# Results for crystals that contain germanium: volume per atom and formation energy

The volume per atom and formation energy given here for 14 crystals that contain germanium were obtained by calculation, with PBEsol as the method and the unnamed code as the code.

```
crystal,structure,volume per atom (Å³),formation energy (eV/atom)
Zn3GeO4,P4/mmm,10.62,-1.129
Hf5Ge3,P6_3/mcm,18.57,-0.748
Co4Ni4Si5Ge3,Pm,12.05,-0.514
Ni2PdPtSiGe3,Pm,14.29,-0.476
CoRuSiGe,P2_1,12.55,-0.450
W3Si4Ge2,C2/m,13.87,-0.292
GaNi4Ge3,Im-3m,12.34,-0.194
ZrNiSi2Ge2,C2,15.40,-0.188
Ir2SiGe,Heusler,13.78,-0.129
GeTe,P4/nmm,25.73,-0.089
GeSb2Te2S2,I-4m2,27.35,-0.020
Si3Ge11,R3m,22.13,0.010
SiGe3,C2/m,21.99,0.023
Si2Ge3C,P3m1,17.92,0.399
```

The highest formation energy in this set belongs to Si2Ge3C (0.399 eV/atom), and the lowest formation energy belongs to Zn3GeO4 (−1.129 eV/atom). As a broad tendency, the crystals with a larger volume per atom are also the ones with a higher formation energy, though not in every case. The tendency does not hold for Hf5Ge3 and GaNi4Ge3. Here the crystal with the larger volume per atom is Hf5Ge3 (18.57 Å³ against 12.34 Å³), but the formation energy of Hf5Ge3 (−0.748 eV/atom) is lower than that of GaNi4Ge3 (−0.194 eV/atom).